The table below lists the lattice parameter a and bulk modulus of 11 crystals of the Cu3Au type, calculated with PBE in VASP 6.6.1.

```
crystal   a (Å)  bulk modulus (GPa)
AlIn3    4.6461               39.81
Ag3Pt    4.0873              122.43
Mg3Sc    4.5147               43.41
Cu3Pt    3.7300              168.66
NiAg3    4.0034              108.12
LaBi3    5.0218               52.16
PdIr3    3.8856              299.43
Pd3Ru    3.9032              200.93
Au3Pt    4.1058              162.54
Co3Pd    3.6452              189.44
NbRh3    3.8902              253.63
```

In general, where the bulk modulus is higher, the lattice parameter a is smaller, with some exceptions. PdIr3 and Co3Pd go against this: PdIr3 has a bulk modulus of 299.43 GPa and Co3Pd one of 189.44 GPa, but the lattice parameter a is 3.8856 Å for PdIr3 and 3.6452 Å for Co3Pd, so that of PdIr3 is larger. The bulk modulus ranges from 39.81 GPa for AlIn3 up to 299.43 GPa for PdIr3.